Table of formation energy and shear modulus for crystals of two elements

Included here are 7 crystals of two elements, each with its formation energy and shear modulus. The calculations were carried out in SevenNet at the SevenNet-l3i5 level.

```json
[
  {"crystal": "Si3Sn5", "structure": "P-43m", "formation energy (eV/atom)": 0.14, "shear modulus (GPa)": 20.5},
  {"crystal": "Ni5Pd", "structure": "P-6m2", "formation energy (eV/atom)": 0.05, "shear modulus (GPa)": 67.5},
  {"crystal": "SiGe", "structure": "wurtzite", "formation energy (eV/atom)": 0.04, "shear modulus (GPa)": 38.5},
  {"crystal": "Ni3Pd2", "structure": "C2/m", "formation energy (eV/atom)": 0.03, "shear modulus (GPa)": 54.6},
  {"crystal": "Sr3Ca5", "structure": "I4/mmm", "formation energy (eV/atom)": 0.02, "shear modulus (GPa)": 6.3},
  {"crystal": "Cu7Au", "structure": "P-6m2", "formation energy (eV/atom)": 0.00, "shear modulus (GPa)": 32.0},
  {"crystal": "Hf3As2", "structure": "C2/m", "formation energy (eV/atom)": -0.87, "shear modulus (GPa)": 48.7}
]
```

The values of shear modulus span from 6.3 GPa (Sr3Ca5) up to 67.5 GPa (Ni5Pd). Sorting by shear modulus does not bring the values of formation energy into any recognisable order.